Calculated density of states near the Fermi level and distance to the site's neighbours of point defects in crystals that contain platinum

We calculated the density of states near the Fermi level and distance to the site's neighbours of 10 point defects in crystals that contain platinum with r2SCAN, using GPAW 26.7.0, and collected the results in the table below.

```
crystal      crystal structure                      defect  DOS within 0.4 eV of the Fermi level (states/eV per atom)  mean distance to neighbours (Å)
AgPt3               Cu3Au type                    16.7% Ga                                                        0.5                            2.805
CaPt2              cubic Laves                      25% Au                                                        0.5                            2.745
LiPt2              cubic Laves                      25% Bi                                                        0.5                            3.183
BaPtGe                   P2_13                       25% K                                                        0.4                            3.802
AgPt                      R-3m                      25% Li                                                        0.4                            2.806
Al2Pt             antifluorite  Ag-doped, cell of 24 atoms                                                        0.4                            2.638
Cu4Ag3Pt                  Pmm2                      25% Pd                                                        0.3                            2.738
Al2NiPt                 Pmn2_1                      25% Ga                                                        0.3                            2.741
NiPt3Si4                    Pm                      25% As                                                        0.3                            2.659
Pt2Ir2Si3Ge                 Pm                    16.7% As                                                        0.2                            2.635
```

The largest distance to the site's neighbours in the table belongs to BaPtGe with 25% K (3.802 Å), and the smallest to Pt2Ir2Si3Ge with 16.7% As (2.635 Å). There is a tendency for a larger distance to the site's neighbours to come with a higher density of states near the Fermi level, with some exceptions. The trend does not hold for BaPtGe with 25% K and AgPt3 with 16.7% Ga. The distance to the site's neighbours is 3.802 Å for BaPtGe with 25% K and 2.805 Å for AgPt3 with 16.7% Ga, while the density of states near the Fermi level is 0.4 states/eV per atom for BaPtGe with 25% K, which is lower than the 0.5 states/eV per atom of AgPt3 with 16.7% Ga. A good pair to compare is CaPt2 with 25% Au and Cu4Ag3Pt with 25% Pd. Their distances to the site's neighbours are close, at 2.745 Å and 2.738 Å, while their densities of states near the Fermi level are well apart, at 0.5 states/eV per atom and 0.3 states/eV per atom.